Computed maximum atomic spin moment and density across crystals of space group P6_3/mmc that contain iron

This page gives calculated maximum atomic spin moment and density for 12 crystals of space group P6_3/mmc that contain iron. The calculations were done in VASP at the PBE level. Keep in mind that PBE tends to overestimate volumes a little, which makes the densities a bit too low.

```
crystal   max. spin moment of an atom (μB)  density (g/cm³)
NaFeSn                                2.68            5.592
FeNiGe                                2.33            8.463
Fe3Se2S                               2.72            6.445
Fe2Re                                 1.36           13.970
TaFe2                                 1.35           12.514
InFeO3                                3.75            5.974
Ta2GaFe3                              1.62           12.179
Zr2GaFe3                              1.62            7.810
FeGe                                  2.05            6.022
Sc2GaFe3                              1.63            6.150
Fe3Sn                                 2.34            8.529
NbFe2                                 1.38            8.718
```

In terms of density, NaFeSn sits at the low end with 5.592 g/cm³ and Fe2Re at the high end with 13.970 g/cm³. There is a rough trend that the density is lower where the maximum atomic spin moment is larger.

Fe3Sn and Sc2GaFe3 go the other way. Although the maximum atomic spin moment of Fe3Sn (2.34 μB) is larger than that of Sc2GaFe3 (1.63 μB), the density of Fe3Sn (8.529 g/cm³) is higher than that of Sc2GaFe3 (6.150 g/cm³). Likewise, Fe3Se2S has the larger maximum atomic spin moment when set against FeGe (2.72 μB and 2.05 μB), yet its density is higher, with 6.445 g/cm³ for Fe3Se2S and 6.022 g/cm³ for FeGe.